## Gap between filled and empty levels, outward shift of the neighbours and defect formation energy of point defects in crystals that contain oxygen

Listed are 12 point defects in crystals that contain oxygen and their gap between filled and empty levels, outward shift of the neighbours and defect formation energy. The calculations used r2SCAN+D3(BJ) and were carried out in the unnamed code.

```
crystal,crystal structure,defect,gap between filled and empty levels (eV),mean outward shift of neighbours (Å),defect formation energy (eV)
Ga4InCu3O8,Pmm2,"In-on-Ga antisite (site 1 of 2), cell of 32 atoms",0.0,0.114,1.50
AgCNO,Cmcm,"N-on-C antisite, cell of 32 atoms",0.0,-0.559,1.30
Sn2O3,C2/m,"Sn vacancy (3-fold site), cell of 29 atoms",0.0,0.127,-0.19
Cu3AgO2,R-3m,"Ag vacancy, cell of 23 atoms",0.0,-0.289,0.71
KBi2SbO6,R3,"K vacancy, cell of 39 atoms",0.3,-0.030,3.67
Ca2PtO4,Pbam,"O vacancy (next to 4 Ca and 1 Pt), cell of 27 atoms",1.2,-0.012,3.92
AlIn2Cu3O6,C2/m,"O vacancy (next to 2 Al, 1 Cu and 1 In), cell of 35 atoms",1.5,-0.064,4.50
HgO,Pnma,"O vacancy, cell of 31 atoms",1.8,-0.282,0.50
SnPbO3,Cmcm,"Pb-on-Sn antisite, cell of 30 atoms",2.1,0.090,2.57
AlGaO3,R32,"O vacancy (site 2 of 2), cell of 39 atoms",3.2,-0.027,6.87
ZnCdC2O6,R-3,"O vacancy, cell of 39 atoms",3.5,-0.112,4.62
Mg2SiO4,spinel,"O vacancy, cell of 55 atoms",3.9,-0.098,6.98
```

Crystals with a larger gap between filled and empty levels tend to have a higher defect formation energy as well. Compare the O vacancy in HgO with the In-on-Ga antisite in Ga4InCu3O8. With 1.8 eV against 0.0 eV, the O vacancy in HgO has the larger gap between filled and empty levels. Its defect formation energy, however, is lower, at 0.50 eV against 1.50 eV. The defect formation energy is highest for the O vacancy in Mg2SiO4, at 6.98 eV, and lowest for the Sn vacancy in Sn2O3, at -0.19 eV. All defects here are neutral, and their energies refer to exchange of atoms with the pure elements.